Volume per atom, density and bulk modulus for crystals of space group Pm-3

Calculated volume per atom, density and bulk modulus of 11 crystals of space group Pm-3 are given below. Method: PBEsol. Program: Quantum ESPRESSO. Mean atomic mass is fixed by the formula and is not a calculated quantity.

| crystal | volume per atom (Å³) | density (g/cm³) | mean atomic mass (u) | bulk modulus (GPa) |
|---|---|---|---|---|
| Mo6SiGe | 14.54 | 9.658 | 84.6 | 263.6 |
| CuPtMo6 | 14.76 | 11.732 | 104.3 | 275.2 |
| PtRhMo6 | 15.05 | 12.049 | 109.2 | 289.1 |
| AlPtMo6 | 15.08 | 10.982 | 99.7 | 267.0 |
| PtIrMo6 | 15.12 | 13.224 | 120.4 | 298.6 |
| AgPtMo6 | 15.30 | 11.916 | 109.8 | 268.0 |
| TaW7 | 16.16 | 18.852 | 183.5 | 304.3 |
| Nb6IrSn | 17.35 | 10.387 | 108.5 | 203.8 |
| Nb6InCd | 18.02 | 9.037 | 98.1 | 167.8 |
| Nb6SnSb | 18.06 | 9.170 | 99.7 | 182.4 |
| Ta6SnSb | 18.09 | 15.217 | 165.8 | 198.4 |

The table shows a tendency toward a higher bulk modulus in crystals with a higher density. The tendency does not hold for Ta6SnSb and CuPtMo6. Although the density of Ta6SnSb (15.217 g/cm³) is higher than that of CuPtMo6 (11.732 g/cm³), its bulk modulus (198.4 GPa) is lower than that of CuPtMo6 (275.2 GPa).

Bulk modulus ranges from 167.8 GPa for Nb6InCd to 304.3 GPa for TaW7. The mean bulk modulus is 184.7 GPa among the 3 crystals that contain niobium and 270.5 GPa among the others.